Table of effective electron mass, band gap and effective hole mass for crystals that contain tin

Calculations with MS2 in GPAW 26.7.0 gave the effective electron mass, band gap and effective hole mass shown below for 8 crystals that contain tin. Structures: relaxed in advance with PBEsol, not with the method used for these values. The column for mean atomic mass follows directly from each formula and involves no calculation of the crystal.

\begin{tabular}{lrrrrr}
\hline
crystal & structure & mean atomic mass (u) & electron mass (mₑ) & band gap (eV) & hole mass (mₑ) \\
\hline
Si3SnC4 & P-43m & 31.4 & 0.507 & 1.94 & 0.604 \\
SnSiO4 & P-4m2 & 35.1 & 0.244 & 1.70 & 1.523 \\
HfSi2SnO8 & I-4m2 & 40.1 & 0.413 & 3.41 & 2.278 \\
MgSnO3 & R-3 & 38.2 & 0.294 & 3.10 & 1.783 \\
ZnCdSn2O6 & R3 & 51.1 & 0.183 & 1.47 & 2.512 \\
Si6Ge5Sn & P3m1 & 54.2 & 0.282 & 0.44 & 0.206 \\
HfSiGeSnO8 & I-4m2 & 43.8 & 0.332 & 2.72 & 2.282 \\
SnO2 & rutile & 50.2 & 0.191 & 1.40 & 1.434 \\
\hline
\end{tabular}

Si3SnC4 has the largest effective electron mass in the table, 0.507 mₑ, and ZnCdSn2O6 the smallest, 0.183 mₑ. The band gap and the effective electron mass tend to rise together. Where the band gap is larger, the effective electron mass is mostly larger. MgSnO3 departs from the tendency relative to Si3SnC4: a larger band gap (3.10 eV against 1.94 eV) with a smaller effective electron mass (0.294 mₑ against 0.507 mₑ). Mean effective electron mass: 0.356 mₑ for the 5 crystals that contain silicon, 0.223 mₑ for the rest.